Calculated maximum atomic spin moments of crystals of four elements

For 12 crystals of four elements, the maximum atomic spin moments were calculated with r2SCAN, using VASP 6.6.1, and are collected in the table that follows. The structures on which these results rest had been relaxed with PBE+U beforehand. The column of mean atomic masses is derived from the formulas and not from the calculations.

| crystal | structure | mean atomic mass (u) | max. spin moment of an atom (μB) |
|---|---|---|---|
| Tl2FeCoF7 | Imma | 59.7 | 4.25 |
| Ba2CrCu2O5 | Immm | 53.4 | 3.30 |
| NaCoPbO4 | Cmcm | 50.4 | 2.90 |
| ZnGaCoO4 | Imma | 36.9 | 0.00 |
| LiLaMn2O6 | Pmc2_1 | 35.2 | 2.92 |
| RbVAs2O8 | R-3 | 34.5 | 0.00 |
| NaVMo2O8 | C2/c | 32.8 | 1.72 |
| VMn4FeO8 | C2/m | 32.5 | 4.51 |
| VCr2O3F3 | Pmn2_1 | 28.9 | 2.96 |
| K2NaCoF6 | I4/mmm | 27.4 | 3.24 |
| Na3VS2O9 | P2_1/m | 21.9 | 1.87 |
| LiFeP2O7 | P2_1 | 21.5 | 4.22 |

The crystals Ba2CrCu2O5 and K2NaCoF6 have nearly the same maximum atomic spin moment (3.30 μB and 3.24 μB) but clearly different mean atomic masses (53.4 u and 27.4 u). For these crystals, knowing the maximum atomic spin moment tells us little about the mean atomic mass.